For 11 crystals that contain gallium, the table gives the minimum direct gaps as we calculate them with HSEsol, using VASP. A relaxation with PBEsol provides the crystal structures for these calculations. The formula alone gives the mean atomic mass, so this column is not a calculated result.

\begin{tabular}{lrr}
\hline
crystal & minimum direct gap (eV) & mean atomic mass (u) \\
\hline
Ga3As2N (I-4m2) & 0.17 & 62.17 \\
GaSbSe3 (Cc) & 1.35 & 85.68 \\
Al2GaAs2P (P3m1) & 2.23 & 50.75 \\
Y4Sc3GaN8 (P2/m) & 1.17 & 42.02 \\
AlGa2N3 (P6\_3mc) & 3.81 & 34.74 \\
AlGaInP3 (P3m1) & 1.95 & 50.74 \\
ScAl2GaN4 (P-42m) & 4.69 & 28.08 \\
ScGaCu2O4 (P-3m1) & 3.60 & 38.22 \\
GaAlSb2 (P-4m2) & 1.36 & 85.06 \\
GaIn2As3 (I-4m2) & 0.52 & 87.35 \\
GaIn2BN4 (Pm) & 1.79 & 45.78 \\
\hline
\end{tabular}

As a tendency, the table pairs a higher mean atomic mass with a smaller minimum direct gap. Al2GaAs2P and Y4Sc3GaN8 go against this tendency. The mean atomic mass of Al2GaAs2P is higher (50.75 u against 42.02 u), yet its minimum direct gap is larger (2.23 eV against 1.17 eV). The minimum direct gap ranges from 0.17 eV for Ga3As2N to 4.69 eV for ScAl2GaN4.